Calculations with revPBE in GPAW 26.7.0 give the electron affinity, ionisation energy and minimum direct gap of the 12 single layers listed here. Structural relaxation was done beforehand with PBEsol, a different method from that of the calculations themselves.

| crystal | electron affinity (eV) | ionisation energy (eV) | minimum direct gap (eV) |
|---|---|---|---|
| BePTe3 | 4.5 | 4.93 | 0.46 |
| BiAsTeSe2 | 4.5 | 5.22 | 0.98 |
| HfS2 | 5.1 | 6.23 | 1.99 |
| BePS3 | 3.7 | 5.90 | 2.18 |
| SnSO4 | 3.4 | 7.88 | 4.56 |
| BePO3 | 3.1 | 6.34 | 3.78 |
| HfSnS4 | 6.1 | 6.44 | 1.03 |
| LiBrO4 | 4.2 | 7.78 | 3.80 |
| CdPb5O6 | 1.8 | 4.19 | 2.40 |
| Sc2SnTe4 | 4.4 | 4.91 | 0.93 |
| ZrSnS4 | 6.1 | 6.46 | 1.00 |
| PbSO4 | 3.0 | 6.97 | 3.95 |

The ionisation energy generally follows the minimum direct gap. A larger minimum direct gap usually comes with a higher ionisation energy, though not in every case. CdPb5O6 and ZrSnS4 go against this tendency. The minimum direct gap of CdPb5O6 is larger (2.40 eV against 1.00 eV), while its ionisation energy is lower: 4.19 eV against 6.46 eV. Among these crystals, the ionisation energy is highest for SnSO4 and lowest for CdPb5O6, at 7.88 eV and 4.19 eV respectively.